Notes on band gap and density of crystals of three elements

Below are the band gap and density for 9 crystals of three elements. All values are my own calculations, done with r2SCAN in the unnamed plane-wave code.

| crystal | structure | band gap (eV) | density (g/cm³) |
|---|---|---|---|
| GaAl3N4 | Pmm2 | 3.78 | 4.0 |
| KH3F4 | R-3c | 8.55 | 2.2 |
| CsHS | I4/m | 3.89 | 3.5 |
| Ga4AsP3 | P-4m2 | 1.71 | 4.4 |
| Ga4SbP3 | P-43m | 0.74 | 4.6 |
| SrPtAs | P6_3/mmc | 0.00 | 8.3 |
| ScAgSe2 | P-3m1 | 0.98 | 5.9 |
| Zn7BeO8 | Cm | 1.62 | 5.6 |
| Ba2TeS | R-3m | 1.97 | 4.7 |

As a rule in this table, a larger band gap goes together with a lower density. One pair that does not fit is Zn7BeO8 (band gap 1.62 eV, density 5.6 g/cm³) and Ga4SbP3 (band gap 0.74 eV, density 4.6 g/cm³). The band gap of Zn7BeO8 is larger, and still its density is higher. The density ranges from 2.2 g/cm³ for KH3F4 to 8.3 g/cm³ for SrPtAs.